The table below lists the density, formation energy and mean nearest-neighbour distance of 8 crystals of space group R-3c, which I calculated with MACE-MPA-0+D3(BJ) in MACE. The mean atomic mass is taken from the formula, so it is not a calculated result like the rest of the table.

| crystal | density (g/cm³) | mean atomic mass (u) | formation energy (eV/atom) | mean nearest-neighbour distance (Å) |
|---|---|---|---|---|
| NaNO3 | 2.23 | 17.00 | -1.1841 | 1.4950 |
| NbCuO3 | 5.98 | 40.89 | -1.9379 | 1.9950 |
| GaInO3 | 7.04 | 46.51 | -1.8458 | 2.0086 |
| Sc2O3 | 3.91 | 27.58 | -3.7510 | 2.0625 |
| Mg3N2 | 2.87 | 20.19 | -0.8773 | 2.0737 |
| K6Br4O | 2.67 | 51.84 | -1.8045 | 2.8559 |
| Rb6Br4O | 3.47 | 77.13 | -1.7832 | 2.9966 |
| Cs6Br4O | 3.98 | 103.01 | -1.8286 | 3.1584 |

The mean nearest-neighbour distance ranges from 1.4950 Å for NaNO3 up to 3.1584 Å for Cs6Br4O. As a rough rule, the larger the mean nearest-neighbour distance, the higher the mean atomic mass, with some exceptions. Not every pair fits. For Mg3N2 and NbCuO3 the mean nearest-neighbour distance is 2.0737 Å and 1.9950 Å, the mean atomic mass 20.19 u and 40.89 u, so Mg3N2 has the lower mean atomic mass in spite of its larger mean nearest-neighbour distance.